**Calculated values of maximum atomic spin moment and gap between filled and empty levels across gallium vacancies**

Using HSE06 as implemented in the unnamed code, we computed the maximum atomic spin moment and gap between filled and empty levels of 8 gallium vacancies. The table below summarizes these values. Before these calculations, the structures had been relaxed with r2SCAN.

| crystal | crystal structure | defect | max. spin moment of an atom (μB) | gap between filled and empty levels (eV) |
|---|---|---|---|---|
| ScGaCu2O4 | P-3m1 | Ga vacancy, cell of 31 atoms | 0.3 | 0.000 |
| Zn3Ga2Se6 | R3 | Ga vacancy (site 1 of 2), cell of 43 atoms | 0.5 | 0.146 |
| GaInN2 | Cm | Ga vacancy (site 2 of 3), cell of 35 atoms | 0.6 | 0.196 |
| Ga2CdO4 | spinel | Ga vacancy, cell of 27 atoms | 0.4 | 0.417 |
| CaGa2O4 | spinel | Ga vacancy, cell of 27 atoms | 0.5 | 0.595 |
| Al2Ga2SnO8 | C2/m | Ga vacancy, cell of 38 atoms | 0.8 | 0.920 |
| YGa2N3 | P3m1 | Ga vacancy (site 1 of 2), cell of 23 atoms | 0.6 | 1.259 |
| TaGa2SbO8 | Cmmm | Ga vacancy, cell of 23 atoms | 0.8 | 1.853 |

As a rule, though not without exceptions, a larger gap between filled and empty levels goes along with a larger maximum atomic spin moment in this set. An exception is the Ga vacancy in CaGa2O4: its gap between filled and empty levels is larger than that of the Ga vacancy in GaInN2 (0.595 eV against 0.196 eV), yet its maximum atomic spin moment is smaller (0.5 μB against 0.6 μB).